Calculated mean nearest-neighbour distance, density and formation energy for 10 crystals that contain niobium follow. Method: PBE, program: GPAW 26.7.0.

| crystal | mean nearest-neighbour distance (Å) | density (g/cm³) | formation energy (eV/atom) |
|---|---|---|---|
| Ta4NbWC6 (P3m1) | 2.223 | 13.4 | -0.51 |
| TaNb2Co8Mo (P3m1) | 2.480 | 10.2 | -0.14 |
| TiNbWN3 (Imm2) | 2.126 | 10.0 | -0.86 |
| NbMo7 (Im-3m) | 2.749 | 9.9 | -0.05 |
| HfNbSi (Pnma) | 2.657 | 9.3 | -0.73 |
| TaNbGa6 (Cmme) | 2.706 | 8.9 | -0.25 |
| Na2TaNbO6 (R-3) | 2.080 | 5.7 | -2.57 |
| TiNbN2 (P3m1) | 1.977 | 5.5 | -1.03 |
| TiNbSi4 (Amm2) | 2.521 | 4.8 | -0.48 |
| TaNbS5 (Amm2) | 2.392 | 4.2 | -0.63 |

- At the top of the mean nearest-neighbour distance range is NbMo7 with 2.749 Å. At the bottom is TiNbN2 with 1.977 Å.
- In most pairs of crystals, the one with the higher formation energy also has the larger mean nearest-neighbour distance.
- Ta4NbWC6 and HfNbSi break the pattern. Formation energy: -0.51 eV/atom for Ta4NbWC6, -0.73 eV/atom for HfNbSi. Mean nearest-neighbour distance: 2.223 Å for Ta4NbWC6, 2.657 Å for HfNbSi, so the mean nearest-neighbour distance of Ta4NbWC6 is smaller.

These calculations do not show whether every one of these crystals can be made. Some exist only on paper.